Each of the 10 films that contain nitrogen below appears with its electron affinity, ionisation energy and minimum direct gap, computed with HSE06@PBE in GPAW 26.7.0. With r2SCAN, the crystal structures had been relaxed prior to the calculations reported here.

```
crystal        crystal structure    film  electron affinity (eV)  ionisation energy (eV)  minimum direct gap (eV)
AlB2N3(010)                   Cc   4.0 Å                   2.845                    6.76                      3.9
Li4HN(110)                I4_1/a   8.5 Å                   1.379                    4.26                      2.9
BaCSNCl(010)              P2_1/m   9.3 Å                   1.167                    6.42                      5.3
MgSiN2(010)               Pna2_1  16.2 Å                   2.015                    6.38                      4.6
Hf2N2O(101)               I4/mmm  11.2 Å                   2.195                    5.75                      4.0
GaBN2(11-20)                P3m1   7.2 Å                   2.768                    6.06                      3.3
BN(110)              zinc blende  11.5 Å                   3.609                    7.57                      4.5
Ca2ZnN2(100)              I4/mmm   3.6 Å                   1.442                    2.69                      1.3
YGaIn2N4(010)                 Cm   3.6 Å                   2.485                    4.98                      2.5
AlB3P2N2(010)                 Cm   6.1 Å                   3.505                    5.32                      2.1
```

Crystals with a higher ionisation energy mostly have a larger minimum direct gap as well. One case against the tendency: AlB2N3(010), with a higher ionisation energy than MgSiN2(010) (6.76 eV against 6.38 eV), has a minimum direct gap of 3.9 eV, which is smaller than the 4.6 eV of MgSiN2(010). Likewise, the pair of BN(110) and BaCSNCl(010) does not follow the pattern, since BN(110) has the higher ionisation energy (7.57 eV against 6.42 eV) while its minimum direct gap (4.5 eV) is smaller than that of BaCSNCl(010) (5.3 eV).